**Crystals that contain bismuth and their calculated Young's modulus, transverse speed of sound and elastic constant C11**

The following table gives Young's modulus, transverse speed of sound and elastic constant C11 for 13 crystals that contain bismuth. The values were obtained from PBE calculations performed with VASP.

```
crystal	structure	Young's modulus (GPa)	transverse speed of sound (km/s)	C11 (GPa)
AlBiO3	cubic perovskite	288	3.656	310.0
KHf2BiO6	P4/mmm	217	3.198	295.7
Sc2AlBiO6	R3	170	3.353	275.3
LuPtBi	half-Heusler	106	1.770	145.9
Ga3BiP2	I-4m2	79	2.407	106.6
NiPdBi2	P-3m1	79	1.611	123.0
Al2BiAs	P-4m2	73	2.408	94.3
Ga3BiAs2	I-4m2	71	2.192	89.8
KBiS2	R-3m	57	2.217	75.2
BaAgBi	P6_3/mmc	52	1.697	79.2
BiSb7	R3m	51	1.737	83.0
GaBi	zinc blende	50	1.684	53.4
TlBi2	P6/mmm	35	1.107	65.9
```

Of all entries, the elastic constant C11 is highest for AlBiO3, at 310.0 GPa, and lowest for GaBi, at 53.4 GPa. The table shows a tendency for elastic constant C11 and Young's modulus to increase together: where the elastic constant C11 is higher, the Young's modulus is mostly higher. The tendency does not hold for BiSb7 compared with KBiS2. Although the elastic constant C11 of BiSb7 is higher, 83.0 GPa as opposed to 75.2 GPa, its Young's modulus of 51 GPa is lower than the 57 GPa of KBiS2. For the 3 crystals that contain oxygen, the elastic constant C11 averages 293.7 GPa. The remaining crystals average 91.6 GPa.